# Crystals that contain scandium: mean nearest-neighbour distance, density and effective hole mass

This table lists the mean nearest-neighbour distance, density and effective hole mass of 11 crystals that contain scandium, calculated with rev-vdW-DF2 in VASP.

| crystal | mean nearest-neighbour distance (Å) | density (g/cm³) | hole mass (mₑ) |
|---|---|---|---|
| ScNbO4 (P-4m2) | 2.0265 | 5.20 | 1.29 |
| ScSbO3 (P4mm) | 2.0413 | 5.10 | 0.57 |
| Sc2BiBrO4 (P4/mmm) | 2.1857 | 5.01 | 1.29 |
| Sc2BiIO4 (P4/mmm) | 2.2155 | 5.28 | 0.89 |
| ScInN2 (R-3m) | 2.2757 | 6.45 | 0.42 |
| ScInAsCl (R3m) | 2.6342 | 3.83 | 1.20 |
| ScGeBi3S7 (P3m1) | 2.6920 | 5.57 | 0.70 |
| Sc6Te7Se2 (C2/m) | 2.7564 | 5.11 | 0.26 |
| ScGeBi3Se7 (P3m1) | 2.8155 | 6.67 | 0.32 |
| ScSnSbTe4 (R3m) | 2.9906 | 6.01 | 0.39 |
| ScBiSb2Te6 (R3m) | 3.0166 | 6.46 | 0.18 |

The mean nearest-neighbour distance and the effective hole mass broadly move in opposite directions: where the mean nearest-neighbour distance is larger, the effective hole mass is usually smaller. One case that departs from this is ScInAsCl, whose mean nearest-neighbour distance of 2.6342 Å exceeds the 2.0413 Å of ScSbO3, while its effective hole mass of 1.20 mₑ is larger than the 0.57 mₑ of ScSbO3. For the 3 crystals that contain tellurium, the effective hole mass averages 0.28 mₑ. The other crystals average 0.83 mₑ.